Table of density of states near the Fermi level and volume per atom for crystals of two elements

For 11 crystals of two elements we computed the density of states near the Fermi level and volume per atom with LDA in SIESTA 5.4.2, and the results are collected in the table.

| crystal | structure | DOS within 0.2 eV of the Fermi level (states/eV per atom) | volume per atom (Å³) |
|---|---|---|---|
| InTe | zinc blende | 0.803 | 40.762 |
| WS2 | rutile | 0.534 | 17.739 |
| Ta3Pt | Pm-3n | 1.152 | 16.536 |
| Au3Pd | P-6m2 | 0.398 | 16.065 |
| TaPd | P4/mmm | 0.708 | 15.314 |
| Pt2Si | antifluorite | 0.572 | 15.001 |
| TiPt | R-3m | 1.311 | 14.962 |
| Al4Ni | R-3m | 0.368 | 14.152 |
| AgO | P4_2/mmc | 0.427 | 13.915 |
| TiCu | P4/mmm | 1.132 | 13.137 |
| W2C | P-31m | 0.541 | 12.181 |

For this set of crystals there is no obvious connection between the volume per atom and the density of states near the Fermi level. The highest density of states near the Fermi level belongs to TiPt (1.311 states/eV per atom), the lowest density of states near the Fermi level to Al4Ni (0.368 states/eV per atom).